**Calculated densities of states near the Fermi level for crystals that contain calcium**

The numbers below are calculated, not measured: densities of states near the Fermi level for 9 crystals that contain calcium, obtained with LDA in Elk. The crystal structures were relaxed beforehand with PBEsol, not with the method used for these values. Unlike the other columns, the mean atomic mass is simply worked out from the formula.

```json
[
  {"crystal": "CaPt5", "structure": "P6/mmm", "DOS within 0.2 eV of the Fermi level (states/eV per atom)": 0.6, "mean atomic mass (u)": 169},
  {"crystal": "CaIr2", "structure": "cubic Laves", "DOS within 0.2 eV of the Fermi level (states/eV per atom)": 1.0, "mean atomic mass (u)": 142},
  {"crystal": "CaTl", "structure": "CsCl type", "DOS within 0.2 eV of the Fermi level (states/eV per atom)": 0.5, "mean atomic mass (u)": 122},
  {"crystal": "CaHgAs", "structure": "P6_3/mmc", "DOS within 0.2 eV of the Fermi level (states/eV per atom)": 0.4, "mean atomic mass (u)": 105},
  {"crystal": "CaCu5", "structure": "P6/mmm", "DOS within 0.2 eV of the Fermi level (states/eV per atom)": 0.4, "mean atomic mass (u)": 60},
  {"crystal": "CaTaO3", "structure": "cubic perovskite", "DOS within 0.2 eV of the Fermi level (states/eV per atom)": 0.2, "mean atomic mass (u)": 54},
  {"crystal": "CaYPS", "structure": "P4/mmm", "DOS within 0.2 eV of the Fermi level (states/eV per atom)": 0.0, "mean atomic mass (u)": 48},
  {"crystal": "CaScGeH", "structure": "P-6m2", "DOS within 0.2 eV of the Fermi level (states/eV per atom)": 0.1, "mean atomic mass (u)": 40},
  {"crystal": "CaSi2", "structure": "CdI2 type", "DOS within 0.2 eV of the Fermi level (states/eV per atom)": 0.2, "mean atomic mass (u)": 32}
]
```

As a rough rule, crystals with a higher density of states near the Fermi level here also tend to have a higher mean atomic mass, though not in every case. Compare CaSi2 with CaYPS. Although CaSi2 has the higher density of states near the Fermi level, 0.2 states/eV per atom against 0.0 states/eV per atom, its mean atomic mass of 32 u is lower than that of CaYPS, 48 u. In this set, CaIr2 has the highest density of states near the Fermi level, 1.0 states/eV per atom, and CaYPS the lowest, 0.0 states/eV per atom.